The table gives calculated electron affinity, band gap and ionisation energy for 6 films with (100) faces. The calculations were done in GPAW at the LDA level. We did not relax the structures in this step. They had already been relaxed with r2SCAN.

```
crystal       crystal structure             film  electron affinity (eV)  band gap (eV)  ionisation energy (eV)
LiC(100)                   Immm           10.9 Å                    3.10            3.1                   6.220
BSbO4(100)                  I-4            4.8 Å                    3.25            3.2                   6.485
Si2Sn(100)                I-4m2  6.1 Å, H-capped                    3.80            0.9                   4.707
SiO2(100)              P4_12_12           10.1 Å                    4.16            2.6                   6.732
Cs2PdI6(100)             I4/mmm           17.7 Å                    5.59            0.5                   6.057
GeO2(100)                rutile            6.6 Å                    6.37            2.4                   8.749
```

The largest band gap we found belongs to BSbO4(100), at 3.2 eV. The smallest belongs to Cs2PdI6(100), at 0.5 eV. Crystals with a larger electron affinity mostly have a smaller band gap. This does not hold for BSbO4(100) and LiC(100), though: the electron affinity of BSbO4(100) is larger (3.25 eV compared with 3.10 eV), yet its band gap is larger than that of LiC(100) (3.2 eV compared with 3.1 eV).